This table summarises the band gaps of 9 crystals that contain sulfur. The values are not measured but were calculated with revPBE in SIESTA. Prior to these calculations, all structures were relaxed with PBEsol. Of the quantities listed, only the mean atomic mass is independent of the calculations, since it is fixed by the formula.

| crystal | structure | mean atomic mass (u) | band gap (eV) |
|---|---|---|---|
| NiS | P4_2/mmc | 45.38 | 0.000 |
| Ti2MnSe2S2 | C2/m | 53.25 | 0.000 |
| MgZr2PbS6 | Pmm2 | 60.63 | 1.395 |
| Zn2Be2Te2SeS | P3m1 | 64.38 | 1.370 |
| WS3 | P6/mmm | 70.00 | 0.000 |
| Sn3SeS2 | Immm | 83.20 | 0.000 |
| Hf2SN2 | P6_3/mmc | 83.41 | 0.869 |
| PtS | P4_2/mmc | 113.57 | 0.417 |
| Pb4TeSe2S | P4mm | 143.30 | 0.440 |

A similar mean atomic mass does not guarantee a similar band gap: Sn3SeS2 and Hf2SN2, at 83.20 u and 83.41 u, have a band gap of 0.000 eV and 0.869 eV respectively. Within this set of crystals, the band gap does not appear to depend on the mean atomic mass in any systematic way.